**Table of formation energy and density for crystals that contain zirconium**

This table holds calculated formation energy and density for 8 crystals that contain zirconium. The method is PBEsol, and the program is GPAW.

\begin{tabular}{lrr}
\hline
crystal & formation energy (eV/atom) & density (g/cm³) \\
\hline
Zr6VTe2 (P-62m) & -0.4980 & 7.5 \\
ZrTiRuN3 (P3m1) & -1.1199 & 7.7 \\
ZrCo6Ge5Sn (P-6m2) & -0.3692 & 8.9 \\
ZrVP (Pnma) & -1.2172 & 6.4 \\
ZrHfCo4 (F-43m) & -0.3901 & 10.7 \\
ZrHf3Pb8 (Cm) & -0.0069 & 13.0 \\
ZrNi (Cmcm) & -0.4864 & 7.7 \\
ZrHfGe2O8 (I-4m2) & -2.6194 & 6.4 \\
\hline
\end{tabular}

Crystals with a higher formation energy mostly have a higher density too. ZrTiRuN3 and Zr6VTe2 are one counterexample. The formation energy of Zr6VTe2 (−0.4980 eV/atom) is higher than that of ZrTiRuN3 (−1.1199 eV/atom), but the density of Zr6VTe2 (7.5 g/cm³) is lower than that of ZrTiRuN3 (7.7 g/cm³). The formation energy ranges from −2.6194 eV/atom for ZrHfGe2O8 up to −0.0069 eV/atom for ZrHf3Pb8.

Not all of these crystals are necessarily makeable, and the calculations do not show which are. Some exist only on paper.